### Calculated elastic constant C13, band gap and volume per atom of crystals of space group P3m1

Calculated with revPBE+D3(BJ) in CP2K 2026.2, the elastic constant C13, band gap and volume per atom of 6 crystals of space group P3m1 are collected in the table below.

```json
[
  {"crystal": "Al3As2P", "C13 (GPa)": 41.98, "band gap (eV)": 1.5, "volume per atom (Å³)": 21.332},
  {"crystal": "AlIn2As3", "C13 (GPa)": 35.73, "band gap (eV)": 0.3, "volume per atom (Å³)": 26.067},
  {"crystal": "AlIn2Sb3", "C13 (GPa)": 27.53, "band gap (eV)": 0.3, "volume per atom (Å³)": 32.451},
  {"crystal": "Si3Ge2SnC2", "C13 (GPa)": 31.84, "band gap (eV)": 0.0, "volume per atom (Å³)": 16.660},
  {"crystal": "Si3Ge2PbC2", "C13 (GPa)": 28.54, "band gap (eV)": 0.0, "volume per atom (Å³)": 17.249},
  {"crystal": "Zn2Hg2SeS3", "C13 (GPa)": 45.62, "band gap (eV)": 0.0, "volume per atom (Å³)": 22.978}
]
```

No clear relation between volume per atom and elastic constant C13 shows up in this table. Of all entries, Zn2Hg2SeS3 has the highest elastic constant C13 at 45.62 GPa, while AlIn2Sb3 has the lowest at 27.53 GPa.